SevenNet calculations with SevenNet-l3i5 give the change in volume per atom and distance to the site's neighbours listed here for 7 boron-doped crystals.

```
crystal  crystal structure                     defect  change in volume (%)  mean distance to neighbours (Å)
TiTa3C4              Pm-3m  B-doped, cell of 32 atoms                 0.671                            2.266
TiC              rock salt  B-doped, cell of 32 atoms                 0.587                            2.208
TaC              rock salt  B-doped, cell of 32 atoms                 0.566                            2.287
Si5SnC6               P3m1  B-doped, cell of 48 atoms                −1.070                            1.833
Si                P6_3/mmc  B-doped, cell of 36 atoms                −2.503                            2.067
Ge2SiN4             P2_1/m  B-doped, cell of 28 atoms                −3.512                            1.620
SiGe                    Cm  B-doped, cell of 30 atoms                −3.525                            2.056
```

- A larger change in volume per atom is mostly found in crystals whose distance to the site's neighbours is larger.
- Compare B-doped TaC and B-doped TiTa3C4: the distance to the site's neighbours is larger for B-doped TaC (2.287 Å, against 2.266 Å), but the change in volume per atom is smaller (0.566 %, against 0.671 %).
- B-doped TiTa3C4 has the largest change in volume per atom in the table, 0.671 %, and B-doped SiGe the smallest, −3.525 %.
- Among the 4 crystals that contain carbon, the mean change in volume per atom is 0.188 %. Among the others it is −3.180 %.